Table of substitution energy and distance to the site's neighbours for boron-doped crystals

Listed below are 10 boron-doped crystals with their substitution energy and distance to the site's neighbours, as obtained from PET-OMat-S calculations in UPET.

\begin{tabular}{lrrrr}
\hline
crystal & crystal structure & defect & substitution energy (eV) & mean distance to neighbours (Å) \\
\hline
C & diamond & B-doped, cell of 54 atoms & 1.24 & 1.587 \\
Si5GeC4 & Cm & B-doped, cell of 30 atoms & 0.22 & 1.737 \\
Si7C & P-4m2 & B-doped, cell of 32 atoms & 1.36 & 1.973 \\
ZrSiC2 & P3m1 & B-doped, cell of 48 atoms & 0.91 & 2.054 \\
TaWSi2C4 & P3m1 & B-doped, cell of 32 atoms & 1.16 & 2.060 \\
SiGe & P-6m2 & B-doped, cell of 36 atoms & 0.68 & 2.132 \\
Ge & diamond & B-doped, cell of 54 atoms & 0.98 & 2.179 \\
TaCrMoC3 & P3m1 & B-doped, +1\% biaxial strain in the (0001) plane, cell of 24 atoms & -0.77 & 2.203 \\
WMo3N4 & P-3m1 & B-doped, cell of 32 atoms & 0.20 & 2.205 \\
ZrHfCN & R3m & B-doped, cell of 32 atoms & 2.27 & 2.328 \\
\hline
\end{tabular}

In this table, the substitution energy does not follow the distance to the site's neighbours in any clear way. The defects are neutral, and their energies are given for atoms exchanged with the pure elements.